Crystals of three elements: volume per atom and density

We calculated the volume per atom and density of 19 crystals of three elements with LDA, using Quantum ESPRESSO. The table collects the results. Unlike the other columns, the mean atomic mass is taken from the formula alone.

```
crystal                    volume per atom (Å³)  density (g/cm³)  mean atomic mass (u)
KNO3 (Pnma)                               13.81             2.43                    20
Ga2InSb3 (P3m1)                           29.60             5.79                   103
MgZn2S3 (P3m1)                            19.58             3.55                    42
Ti3Cu2Ag (Pmmn)                           14.15             7.40                    63
ZrNb5N6 (R32)                             10.45             8.47                    53
In2CoNi (P4/mmm)                          14.18            10.17                    87
MnCoP (Pnma)                              10.43             7.69                    48
InAlN2 (P3m1)                             12.56             5.61                    42
Ti2CN (R-3m)                               9.38             5.39                    30
AlB2N3 (Cmc2_1)                            7.05             3.56                    15
In2SbP (P3m1)                             28.86             5.50                    96
Al2InN3 (P3m1)                            11.77             4.96                    35
LaCuO3 (cubic perovskite)                 10.84             7.67                    50
LaClO (P4/nmm)                            18.37             5.74                    63
ZnNiPd2 (Pmm2)                            12.88            10.86                    84
SiGeO4 (Pmma)                             18.54             2.46                    27
LiGaSi (half-Heusler)                     16.02             3.62                    35
Pd2Pt4Ge3 (Amm2)                          14.69            15.21                   135
TiRu3O8 (C2/m)                            10.14             6.54                    40
```

Crystals with a higher mean atomic mass mostly have a higher density too. Compare In2SbP and MnCoP. The mean atomic mass of In2SbP is higher, 96 u against 48 u, but its density is lower: 5.50 g/cm³ against 7.69 g/cm³. Why is In2SbP less dense than MnCoP when its atoms are heavier? Density is mean atomic mass divided by volume per atom, and the volume per atom of In2SbP is 28.86 Å³, against 10.43 Å³ for MnCoP. That larger volume decides it. The same thing happens with Ga2InSb3 and ZrNb5N6. The mean atomic mass of Ga2InSb3 is higher (103 u against 53 u), but its density, 5.79 g/cm³, is lower than that of ZrNb5N6, which is 8.47 g/cm³. Compared with ZrNb5N6, Ga2InSb3 has heavier atoms and still the lower density. That follows from the room its atoms take up, 29.60 Å³ against 10.45 Å³, since density is mean atomic mass divided by volume per atom. The density ranges from 2.43 g/cm³ for KNO3 up to 15.21 g/cm³ for Pd2Pt4Ge3.